We start from a table of 11 films that contain arsenic. For each one it gives the work function and surface energy, as calculated with LDA in GPAW 26.7.0.

```
crystal           crystal structure    film  work function (eV)  surface energy (J/m²)
NiAs2(100)                     Pnnm   4.7 Å                 5.1                   1.75
Al3GaIn2As6(100)               C2/m  13.6 Å                 4.6                   0.66
Sn2AsI(11-20)                  R-3m   6.4 Å                 4.6                   0.51
TaNbAsP(100)                   Imm2  10.0 Å                 4.9                   2.85
B3SbAs2(100)                   Imm2   5.2 Å                 5.6                   1.67
BeGeAs2(11-20)                  R3m   5.7 Å                 5.5                   0.96
NbAs(110)                    I4_1md   6.1 Å                 4.1                   2.29
NbAs2(100)                     C2/m   8.1 Å                 4.8                   1.73
Al2BiAs(11-20)                  R3m   6.3 Å                 5.0                   0.65
GaBSbAs(11-20)                  R3m   5.7 Å                 5.2                   0.96
TaAs(100)                    I4_1md   6.8 Å                 5.0                   2.63
```

Knowing the work function of a crystal here tells us little about its surface energy. The 3 crystals that contain niobium have a mean work function of 4.6 eV. The others have a mean of 5.1 eV.